Mean nearest-neighbour distances for a set of crystals of three elements

We calculated the mean nearest-neighbour distances of 10 crystals of three elements. The method was PBEsol, and the program was VASP 6.6.1. Unlike the other columns, the mean atomic mass follows directly from the formula.

| crystal | structure | mean nearest-neighbour distance (Å) | mean atomic mass (u) |
|---|---|---|---|
| RhIr3O8 | Cmmm | 1.954 | 67.3 |
| YAgTe2 | P-42_1m | 2.887 | 113.0 |
| PtIrSi2 | Pm | 2.405 | 110.9 |
| RbMnTe2 | I-4m2 | 2.873 | 98.9 |
| In3Si6N11 | P4bm | 1.801 | 33.4 |
| TbGaIn2 | Heusler | 3.131 | 114.6 |
| HfCdO3 | R32 | 2.103 | 67.8 |
| MnCdS2 | Cm | 2.418 | 57.9 |
| HfAlNi | P-62m | 2.541 | 88.1 |
| Li2ICl | P4/mmm | 2.755 | 44.1 |

Of all crystals here, TbGaIn2 has the largest mean nearest-neighbour distance. Its value is 3.131 Å. The smallest mean nearest-neighbour distance belongs to In3Si6N11, with 1.801 Å. Crystals with a larger mean nearest-neighbour distance mostly have a higher mean atomic mass as well. There are exceptions. Compare Li2ICl and PtIrSi2: mean nearest-neighbour distance 2.755 Å and 2.405 Å, mean atomic mass 44.1 u and 110.9 u. Here the crystal with the larger mean nearest-neighbour distance has the lower mean atomic mass, against the trend. Compare MnCdS2 with HfCdO3 as well. Their mean nearest-neighbour distances are 2.418 Å and 2.103 Å, so the mean nearest-neighbour distance of MnCdS2 is larger. Their mean atomic masses are 57.9 u and 67.8 u. The mean atomic mass of MnCdS2 is thus lower, which again goes against the trend. PtIrSi2 and MnCdS2 are close in mean nearest-neighbour distance, with 2.405 Å and 2.418 Å. In mean atomic mass they are far apart, at 110.9 u and 57.9 u.